Table of volume per atom and density for crystals of space group P6/mmm

The table below gives the volume per atom and density of 6 crystals of space group P6/mmm, as calculated with MS-PBEl in VASP 6.6.1. Unlike the other columns, the mean atomic mass follows from the formula and not from the calculations.

<table>
<tr><th>crystal</th><th>mean atomic mass (u)</th><th>volume per atom (Å³)</th><th>density (g/cm³)</th></tr>
<tr><td>NbAu2</td><td>162.28</td><td>16.86</td><td>16.0</td></tr>
<tr><td>WB2</td><td>68.49</td><td>8.78</td><td>13.0</td></tr>
<tr><td>TaB2</td><td>67.52</td><td>9.13</td><td>12.3</td></tr>
<tr><td>NbB2</td><td>38.18</td><td>9.22</td><td>6.9</td></tr>
<tr><td>MnB2</td><td>25.52</td><td>7.55</td><td>5.6</td></tr>
<tr><td>CrB2</td><td>24.54</td><td>7.88</td><td>5.2</td></tr>
</table>

Of all crystals listed, NbAu2 has the largest volume per atom, at 16.86 Å³, and MnB2 the smallest, at 7.55 Å³. Where the volume per atom is larger, the mean atomic mass is mostly higher too. An exception is seen with NbB2 and WB2: NbB2 has the larger volume per atom (9.22 Å³ against 8.78 Å³), yet its mean atomic mass (38.18 u) is lower than that of WB2 (68.49 u).